On the minimum direct gap and effective hole mass of crystals of three elements

For 12 crystals of three elements, the minimum direct gap and effective hole mass were calculated with optB88-vdW in CP2K, and the results are collected in the following table. The crystal structures had been relaxed beforehand with PBEsol.

```
crystal   structure  minimum direct gap (eV)  hole mass (mₑ)
Zn5SeS4         R3m                    1.584            0.39
ScInN2        P-4m2                    1.982            1.10
LiAuCl2      P4/mmm                    0.657            0.85
Sc5InN6        P2/m                    0.549            0.45
ZrSnS4         Imma                    0.352            0.65
Na6I3N        Fm-3m                    0.761            3.77
Cd10Se9S         Cm                    0.551            0.16
LiCuCl2      P4/mmm                    1.496            1.80
Al5As2P3      I-4m2                    1.825            0.34
MgMoN2     P6_3/mmc                    1.714            0.44
Zn4Te3Se      P-43m                    1.044            0.18
Al5InP6        P31m                    2.281            0.40
```

The effective hole mass and the minimum direct gap do not appear to be related in any clear way for the crystals listed here. Among the crystals listed, Na6I3N has the largest effective hole mass, at 3.77 mₑ, whereas the smallest effective hole mass, 0.16 mₑ, belongs to Cd10Se9S.